**Oxygen interstitials in crystals that contain nitrogen: defect formation energy and maximum shift of a host atom**

The table lists defect formation energy and maximum shift of a host atom for 8 oxygen interstitials in crystals that contain nitrogen, calculated with SevenNet-l3i5 in SevenNet 0.13.0.

\begin{tabular}{lrrrr}
\hline
crystal & crystal structure & defect & defect formation energy (eV) & max. shift of a host atom (Å) \\
\hline
Ta4Nb4CN3 & P3m1 & O interstitial, cell of 49 atoms & -2.5 & 0.1 \\
Ta6CN2 & P312 & O interstitial, cell of 28 atoms & -2.4 & 0.1 \\
TaNbN & P31m & O interstitial, cell of 28 atoms & -2.4 & 0.1 \\
Ti4CN3 & Cmmm & O interstitial, cell of 33 atoms & 0.8 & 0.3 \\
ZrTiN2 & R-3m & O interstitial, cell of 29 atoms & 0.1 & 0.3 \\
Hf2TiNbN4 & Pmmm & O interstitial, cell of 33 atoms & -0.2 & 0.4 \\
Hf4TiN5 & I4/mmm & O interstitial, cell of 51 atoms & -0.8 & 0.5 \\
AlGaIn2N4 & I-4 & O interstitial, cell of 33 atoms & 0.9 & 0.6 \\
\hline
\end{tabular}

Crystals that contain tantalum (3 of them) average 0.1 Å in maximum shift of a host atom. The others average 0.4 Å. A higher defect formation energy generally goes with a larger maximum shift of a host atom here, though not in every case. The O interstitial in Ti4CN3 and the O interstitial in Hf4TiN5 go against this: the O interstitial in Ti4CN3 has the higher defect formation energy (0.8 eV against -0.8 eV) but the smaller maximum shift of a host atom (0.3 Å against 0.5 Å).

Each defect is neutral, and its energy is for atoms exchanged with the pure elements.